### The density of states near the Fermi level, volume per atom and Fermi velocity of crystals that contain vanadium

The table below lists the density of states near the Fermi level, volume per atom and Fermi velocity of 11 crystals that contain vanadium, all of which were calculated with LDA in VASP.

| crystal | DOS within 0.2 eV of the Fermi level (states/eV per atom) | volume per atom (Å³) | mean Fermi velocity (×10⁵ m/s) |
|---|---|---|---|
| VSnPbC (P3m1) | 0.9 | 19.77 | 2.3 |
| NbV (CsCl type) | 1.8 | 15.05 | 4.1 |
| V3Au (Cu3Au type) | 1.6 | 13.64 | 2.7 |
| V3Ag (Cu3Au type) | 1.6 | 13.57 | 2.5 |
| VSi2 (I4/mmm) | 0.4 | 12.34 | 5.0 |
| ZrVC2 (P4/mmm) | 0.5 | 10.66 | 4.0 |
| NbVCN (R3m) | 0.4 | 9.61 | 4.7 |
| TiVC2 (R-3m) | 0.4 | 9.09 | 4.3 |
| TiVCN (R3m) | 0.4 | 8.89 | 4.5 |
| TiVN2 (Pmm2) | 0.8 | 8.75 | 2.2 |
| VB2 (P6/mmm) | 0.4 | 7.54 | 5.1 |

Among these crystals, VSnPbC has the largest volume per atom, at 19.77 Å³, while VB2 has the smallest, at 7.54 Å³. On the whole, crystals with a larger volume per atom also tend to have a higher density of states near the Fermi level, although the trend is not without exceptions. This tendency does not hold everywhere. VSi2 has a larger volume per atom than TiVN2 (12.34 Å³ against 8.75 Å³), yet its density of states near the Fermi level of 0.4 states/eV per atom is lower than the 0.8 states/eV per atom of TiVN2. On average, the volume per atom is 8.91 Å³ among the 3 crystals that contain titanium, compared with 12.77 Å³ among the rest of the table.